Calculated values of mean nearest-neighbour distance and surface energy are given below for 14 films that contain bismuth. All calculations used PET-MAD-S 1.6 and were run in UPET 0.3.1.

```json
[
  {"crystal": "Zr2Rh2BiSb(11-20)", "crystal structure": "R3m", "film": "6.8 Å", "mean nearest-neighbour distance (Å)": 2.67, "surface energy (J/m²)": 1.6},
  {"crystal": "InAgBi(010)", "crystal structure": "Imm2", "film": "6.3 Å", "mean nearest-neighbour distance (Å)": 2.92, "surface energy (J/m²)": 0.4},
  {"crystal": "Bi2Sb2Te3Se3(010)", "crystal structure": "Cm", "film": "6.3 Å", "mean nearest-neighbour distance (Å)": 2.73, "surface energy (J/m²)": 0.3},
  {"crystal": "NaBi(110)", "crystal structure": "P4/mmm", "film": "4.8 Å", "mean nearest-neighbour distance (Å)": 3.26, "surface energy (J/m²)": 0.2},
  {"crystal": "GaInBiSb(11-20)", "crystal structure": "R3m", "film": "4.5 Å", "mean nearest-neighbour distance (Å)": 2.70, "surface energy (J/m²)": 0.3},
  {"crystal": "SrHfBiSb(11-20)", "crystal structure": "R3m", "film": "6.4 Å", "mean nearest-neighbour distance (Å)": 2.95, "surface energy (J/m²)": 0.9},
  {"crystal": "CdSnBiSb(11-20)", "crystal structure": "R3m", "film": "9.4 Å", "mean nearest-neighbour distance (Å)": 2.82, "surface energy (J/m²)": 0.4},
  {"crystal": "Bi2O3(001)", "crystal structure": "Pccn", "film": "11.2 Å", "mean nearest-neighbour distance (Å)": 2.11, "surface energy (J/m²)": 1.0},
  {"crystal": "MgCuBi(110)", "crystal structure": "half-Heusler", "film": "9.0 Å", "mean nearest-neighbour distance (Å)": 2.67, "surface energy (J/m²)": 0.7},
  {"crystal": "KTl2Bi(110)", "crystal structure": "Heusler", "film": "5.8 Å", "mean nearest-neighbour distance (Å)": 3.41, "surface energy (J/m²)": 0.2},
  {"crystal": "BaSrBi(100)", "crystal structure": "I4/mmm", "film": "5.1 Å", "mean nearest-neighbour distance (Å)": 3.41, "surface energy (J/m²)": 0.3},
  {"crystal": "Ba4BiSb(100)", "crystal structure": "I4mm", "film": "5.3 Å", "mean nearest-neighbour distance (Å)": 3.48, "surface energy (J/m²)": 0.3},
  {"crystal": "InAu2Bi(11-20)", "crystal structure": "P-6m2", "film": "6.6 Å", "mean nearest-neighbour distance (Å)": 2.80, "surface energy (J/m²)": 0.6},
  {"crystal": "Mg3Bi(111)", "crystal structure": "Cu3Au type", "film": "13.2 Å", "mean nearest-neighbour distance (Å)": 3.20, "surface energy (J/m²)": 0.5}
]
```

A similar mean nearest-neighbour distance does not guarantee a similar surface energy. Zr2Rh2BiSb(11-20) (2.67 Å) and GaInBiSb(11-20) (2.70 Å) have surface energies of 1.6 J/m² and 0.3 J/m² respectively. A larger mean nearest-neighbour distance tends to go with a lower surface energy, although not in every case. Compare SrHfBiSb(11-20) with GaInBiSb(11-20): mean nearest-neighbour distance 2.95 Å against 2.70 Å, surface energy 0.9 J/m² against 0.3 J/m². Here the larger mean nearest-neighbour distance comes with a higher surface energy, contrary to the tendency.